## Calculated substitution energy, distance to the site's neighbours and change in volume per atom of point defects in crystals that contain antimony

The following table holds calculated substitution energy, distance to the site's neighbours and change in volume per atom for 9 point defects in crystals that contain antimony. The calculations used MACE-MPA-0 and were run in MACE.

| crystal | crystal structure | defect | substitution energy (eV) | mean distance to neighbours (Å) | change in volume (%) |
|---|---|---|---|---|---|
| Ba6BiSbN2 | P-6m2 | O-doped, cell of 30 atoms | -4.19 | 2.74 | -2.432 |
| La4BiSb3 | Pm-3m | S-doped, cell of 32 atoms | -2.10 | 3.17 | -2.115 |
| GaSb | zinc blende | Si-doped, cell of 32 atoms | 0.62 | 2.42 | -2.033 |
| In4SbP3 | P-43m | Ge-doped, cell of 32 atoms | 0.19 | 2.62 | -1.204 |
| YSb | rock salt | Si-doped, cell of 32 atoms | 1.37 | 2.98 | -1.012 |
| Al2Ga2SbAs3 | Amm2 | Zn-doped, cell of 48 atoms | 0.40 | 2.51 | 0.184 |
| GaIn2Sb2As | P3m1 | Te-doped, cell of 24 atoms | -0.26 | 2.88 | 0.512 |
| Ca3SbN | Pm-3m | Sn-doped, cell of 35 atoms | 1.39 | 3.45 | 0.946 |
| LaSb | rock salt | Ba-doped, cell of 32 atoms | 1.15 | 3.41 | 1.561 |

The change in volume per atom and the substitution energy mostly rise together: crystals with a larger change in volume per atom usually show a higher substitution energy. The tendency does not hold for Te-doped GaIn2Sb2As and Si-doped GaSb. Although Te-doped GaIn2Sb2As has a larger change in volume per atom (0.512 %, compared with -2.033 %), its substitution energy is lower: -0.26 eV against 0.62 eV. Of the crystals in the table, Sn-doped Ca3SbN has the highest substitution energy, 1.39 eV, and O-doped Ba6BiSbN2 the lowest substitution energy, -4.19 eV. The defect energies apply to neutral defects, with atoms exchanged with the pure elements.